The table lists density of states near the Fermi level and work function for 8 films with (110) faces that contain vanadium, all calculated with PBE in VASP.

```
crystal      crystal structure                     film  DOS within 0.2 eV of the Fermi level (states/eV per atom)  work function (eV)
Ta2VC3(110)             I4/mmm                    8.8 Å                                                      0.481                 3.8
V2CN(110)               P4/mmm                    8.3 Å                                                      0.810                 4.0
YVSi2(110)              Pmc2_1                    9.2 Å                                                      0.872                 3.9
V3Mn2(110)                   –  11 Å, Mn at the surface                                                      0.962                 4.4
VFe(110)             CsCl type                    6.1 Å                                                      1.023                 4.5
V3W2(110)                    –   11 Å, W at the surface                                                      1.088                 5.0
VNi4Mo(110)               C2/m                    4.9 Å                                                      1.513                 4.4
V(110)                       –   11 Å, V at the surface                                                      1.708                 4.8
```

In crystals whose work function is larger, the density of states near the Fermi level is mostly higher. VFe(110) goes against this: its work function is larger than that of VNi4Mo(110) (4.5 eV against 4.4 eV), yet its density of states near the Fermi level of 1.023 states/eV per atom is lower than the 1.513 states/eV per atom of VNi4Mo(110). V3W2(110) has the largest work function, at 5.0 eV. Ta2VC3(110) has the smallest, at 3.8 eV.